## Calculated Poisson's ratio, volume per atom and shear modulus of crystals that contain sulfur

For 6 crystals that contain sulfur, we calculated the Poisson's ratio, volume per atom and shear modulus with PBE+D3(BJ), using GPAW, and the results are collected in the table below.

```
crystal    structure  Poisson's ratio  volume per atom (Å³)  shear modulus (GPa)
Au2SO4          Fddd           0.3846                  16.5                   11
GeS2            Pa-3           0.3781                  17.7                   23
TiSnS4         P-3m1           0.2331                  20.4                   27
ZrTiSe2S2       P3m1           0.2112                  21.1                   28
SnS2           Fd-3m           0.2276                  23.0                   29
TaS2             R3m           0.2453                  18.7                   36
```

As a rule, though not without exceptions, a higher Poisson's ratio goes along with a smaller volume per atom in this set. The trend does not hold for SnS2 and ZrTiSe2S2. Although the Poisson's ratio of SnS2, 0.2276, is higher than that of ZrTiSe2S2, 0.2112, its volume per atom is larger, at 23.0 Å³ against 21.1 Å³. Among these crystals, SnS2 has the largest volume per atom at 23.0 Å³, while Au2SO4 has the smallest at 16.5 Å³.